The following table gathers 13 crystals that contain hafnium, together with their mean nearest-neighbour distance and density of states near the Fermi level as calculated at the r2SCAN level in the unnamed plane-wave code. The mean atomic mass in the table is not a result of the calculations, since it follows directly from the chemical formula.

\begin{tabular}{lrrrr}
\hline
crystal & structure & mean nearest-neighbour distance (Å) & DOS within 0.2 eV of the Fermi level (states/eV per atom) & mean atomic mass (u) \\
\hline
ZrHfSiC & P4/mmm & 2.5162 & 0.154 & 77.5 \\
HfNbSnO6 & Imm2 & 2.1552 & 0.171 & 54.0 \\
ZrHfN2 & P-6m2 & 2.2740 & 0.256 & 74.4 \\
HfNbC2 & P4/mmm & 2.2742 & 0.281 & 73.9 \\
HfSi2 & P6\_422 & 2.6659 & 0.328 & 78.2 \\
Hf2WC3 & I4/mmm & 2.2200 & 0.336 & 96.1 \\
HfTi2CN2 & Imm2 & 2.1465 & 0.359 & 52.4 \\
Zr2HfC & P6\_3/mmc & 2.5434 & 0.495 & 93.2 \\
Hf3CoPd2Ge3 & Amm2 & 2.5445 & 0.549 & 113.9 \\
Hf3Si2 & P4/mbm & 2.6211 & 0.631 & 118.3 \\
Hf2Al & I4/mcm & 2.8069 & 0.897 & 128.0 \\
HfNb2C & P6\_3/mmc & 2.4311 & 0.944 & 94.1 \\
Hf3Ga2 & P4/mbm & 2.6820 & 0.998 & 135.0 \\
\hline
\end{tabular}

The density of states near the Fermi level ranges from 0.154 states/eV per atom for ZrHfSiC up to 0.998 states/eV per atom for Hf3Ga2. On the whole, the mean atomic mass rises along with the density of states near the Fermi level: where the density of states near the Fermi level is higher, the mean atomic mass is usually higher too. Contrary to this tendency, HfTi2CN2 has a higher density of states near the Fermi level than ZrHfSiC (0.359 states/eV per atom against 0.154 states/eV per atom), while its mean atomic mass is lower (52.4 u against 77.5 u).